Calculated band gaps of crystals of space group C2/m that contain oxygen

Calculations with LDA in VASP 6.6.1 supply the band gaps of the 12 crystals of space group C2/m that contain oxygen shown below. All structures used here were first relaxed with r2SCAN. The mean atomic mass is not a result of the calculations. It follows directly from the chemical formula.

<table>
<tr><th>crystal</th><th>mean atomic mass (u)</th><th>band gap (eV)</th></tr>
<tr><td>TaFeO4</td><td>50.13</td><td>0.00</td></tr>
<tr><td>Ca4RhIrO8</td><td>41.67</td><td>0.00</td></tr>
<tr><td>GaInCu2O4</td><td>46.95</td><td>0.57</td></tr>
<tr><td>NbAlO4</td><td>30.65</td><td>3.53</td></tr>
<tr><td>GaInAg2O4</td><td>58.03</td><td>0.42</td></tr>
<tr><td>In2O3</td><td>55.53</td><td>0.87</td></tr>
<tr><td>GaInAu2O4</td><td>80.31</td><td>0.00</td></tr>
<tr><td>Y4HfTi2SnO14</td><td>44.21</td><td>2.91</td></tr>
<tr><td>Li2GaInO4</td><td>32.80</td><td>2.89</td></tr>
<tr><td>Na2HfZnO4</td><td>44.23</td><td>2.86</td></tr>
<tr><td>Y2ScCu3O6</td><td>42.45</td><td>2.50</td></tr>
<tr><td>W2S3O3</td><td>63.98</td><td>0.00</td></tr>
</table>

In general, a higher mean atomic mass is accompanied by a smaller band gap, though the relation is not strict. The tendency does not hold for In2O3 and Ca4RhIrO8. With a mean atomic mass of 55.53 u, In2O3 lies above Ca4RhIrO8 at 41.67 u, yet the band gap of In2O3 is larger, with 0.87 eV against 0.00 eV.